## Calculated density of states near the Fermi level, mean nearest-neighbour distance, work function and surface energy for films that contain platinum

Listed here are 19 films that contain platinum with their density of states near the Fermi level, mean nearest-neighbour distance, work function and surface energy. These are calculated values, obtained with PBE in GPAW, not measurements.

```json
[
  {"crystal": "VPt2(010)", "crystal structure": "Immm", "film": "9.5 Å", "DOS within 0.2 eV of the Fermi level (states/eV per atom)": 1.2, "mean nearest-neighbour distance (Å)": 2.66, "work function (eV)": 4.76, "surface energy (J/m²)": 2.7},
  {"crystal": "TiPt(100)", "crystal structure": "Pmma", "film": "11.6 Å", "DOS within 0.2 eV of the Fermi level (states/eV per atom)": 1.2, "mean nearest-neighbour distance (Å)": 2.70, "work function (eV)": 4.22, "surface energy (J/m²)": 1.8},
  {"crystal": "PdPt(11-20)", "crystal structure": "R-3m", "film": "9.8 Å", "DOS within 0.2 eV of the Fermi level (states/eV per atom)": 2.0, "mean nearest-neighbour distance (Å)": 2.71, "work function (eV)": 5.02, "surface energy (J/m²)": 1.8},
  {"crystal": "CuPt(110)", "crystal structure": "P4/mmm", "film": "5.9 Å", "DOS within 0.2 eV of the Fermi level (states/eV per atom)": 1.0, "mean nearest-neighbour distance (Å)": 2.64, "work function (eV)": 5.23, "surface energy (J/m²)": 1.7},
  {"crystal": "Cu2PdPt(010)", "crystal structure": "C2/m", "film": "4.1 Å", "DOS within 0.2 eV of the Fermi level (states/eV per atom)": 1.1, "mean nearest-neighbour distance (Å)": 2.58, "work function (eV)": 4.76, "surface energy (J/m²)": 1.7},
  {"crystal": "Al3NiPt(11-20)", "crystal structure": "P3m1", "film": "6.2 Å", "DOS within 0.2 eV of the Fermi level (states/eV per atom)": 0.4, "mean nearest-neighbour distance (Å)": 2.47, "work function (eV)": 4.61, "surface energy (J/m²)": 1.5},
  {"crystal": "ZnPt3(111)", "crystal structure": "Cu3Au type", "film": "4.5 Å", "DOS within 0.2 eV of the Fermi level (states/eV per atom)": 1.1, "mean nearest-neighbour distance (Å)": 2.73, "work function (eV)": 5.30, "surface energy (J/m²)": 1.5},
  {"crystal": "Al4CuPt(100)", "crystal structure": "I422", "film": "6.1 Å", "DOS within 0.2 eV of the Fermi level (states/eV per atom)": 0.5, "mean nearest-neighbour distance (Å)": 2.52, "work function (eV)": 4.37, "surface energy (J/m²)": 1.3},
  {"crystal": "NiPtGe(100)", "crystal structure": "I-4m2", "film": "9.7 Å", "DOS within 0.2 eV of the Fermi level (states/eV per atom)": 0.5, "mean nearest-neighbour distance (Å)": 2.42, "work function (eV)": 4.85, "surface energy (J/m²)": 1.3},
  {"crystal": "HfPtGe2(010)", "crystal structure": "Pmn2_1", "film": "11.7 Å", "DOS within 0.2 eV of the Fermi level (states/eV per atom)": 0.6, "mean nearest-neighbour distance (Å)": 2.63, "work function (eV)": 3.84, "surface energy (J/m²)": 1.2},
  {"crystal": "PdPtSi2(100)", "crystal structure": "Pmn2_1", "film": "3.5 Å", "DOS within 0.2 eV of the Fermi level (states/eV per atom)": 0.6, "mean nearest-neighbour distance (Å)": 2.44, "work function (eV)": 4.90, "surface energy (J/m²)": 1.1},
  {"crystal": "AlCuPt(010)", "crystal structure": "Ima2", "film": "13.1 Å", "DOS within 0.2 eV of the Fermi level (states/eV per atom)": 0.3, "mean nearest-neighbour distance (Å)": 2.43, "work function (eV)": 4.68, "surface energy (J/m²)": 1.1},
  {"crystal": "NiPtSiGe(010)", "crystal structure": "P2_1/m", "film": "3.6 Å", "DOS within 0.2 eV of the Fermi level (states/eV per atom)": 0.4, "mean nearest-neighbour distance (Å)": 2.30, "work function (eV)": 4.52, "surface energy (J/m²)": 1.0},
  {"crystal": "Pt2SiGe(100)", "crystal structure": "Pmn2_1", "film": "3.7 Å", "DOS within 0.2 eV of the Fermi level (states/eV per atom)": 0.5, "mean nearest-neighbour distance (Å)": 2.47, "work function (eV)": 4.84, "surface energy (J/m²)": 0.9},
  {"crystal": "PtTeSe(11-20)", "crystal structure": "P3m1", "film": "7.9 Å", "DOS within 0.2 eV of the Fermi level (states/eV per atom)": 0.7, "mean nearest-neighbour distance (Å)": 2.54, "work function (eV)": 4.93, "surface energy (J/m²)": 0.8},
  {"crystal": "PdPtSi4(11-20)", "crystal structure": "R-3m", "film": "8.7 Å", "DOS within 0.2 eV of the Fermi level (states/eV per atom)": 0.4, "mean nearest-neighbour distance (Å)": 2.50, "work function (eV)": 4.56, "surface energy (J/m²)": 0.8},
  {"crystal": "Pt2TeSe2S(010)", "crystal structure": "Cm", "film": "5.7 Å", "DOS within 0.2 eV of the Fermi level (states/eV per atom)": 0.4, "mean nearest-neighbour distance (Å)": 2.42, "work function (eV)": 5.07, "surface energy (J/m²)": 0.8},
  {"crystal": "ZnGa8Pt(010)", "crystal structure": "C222", "film": "11.5 Å", "DOS within 0.2 eV of the Fermi level (states/eV per atom)": 0.4, "mean nearest-neighbour distance (Å)": 2.57, "work function (eV)": 4.01, "surface energy (J/m²)": 0.6},
  {"crystal": "BaPtSb(11-20)", "crystal structure": "P-6m2", "film": "4.6 Å", "DOS within 0.2 eV of the Fermi level (states/eV per atom)": 0.9, "mean nearest-neighbour distance (Å)": 2.85, "work function (eV)": 3.51, "surface energy (J/m²)": 0.5}
]
```

Of the crystals listed, BaPtSb(11-20) has the largest mean nearest-neighbour distance, at 2.85 Å, and NiPtSiGe(010) has the smallest mean nearest-neighbour distance, at 2.30 Å. As a rule, crystals with a larger mean nearest-neighbour distance also have a higher density of states near the Fermi level, though the tendency is not strict. Compare ZnGa8Pt(010) with PdPtSi2(100): the mean nearest-neighbour distance of ZnGa8Pt(010) is larger (2.57 Å against 2.44 Å), while its density of states near the Fermi level is lower (0.4 states/eV per atom against 0.6 states/eV per atom). This runs against the tendency. A similar mean nearest-neighbour distance does not guarantee a similar density of states near the Fermi level. For PdPt(11-20) and ZnPt3(111) the mean nearest-neighbour distance is 2.71 Å and 2.73 Å, while the density of states near the Fermi level is 2.0 states/eV per atom and 1.1 states/eV per atom.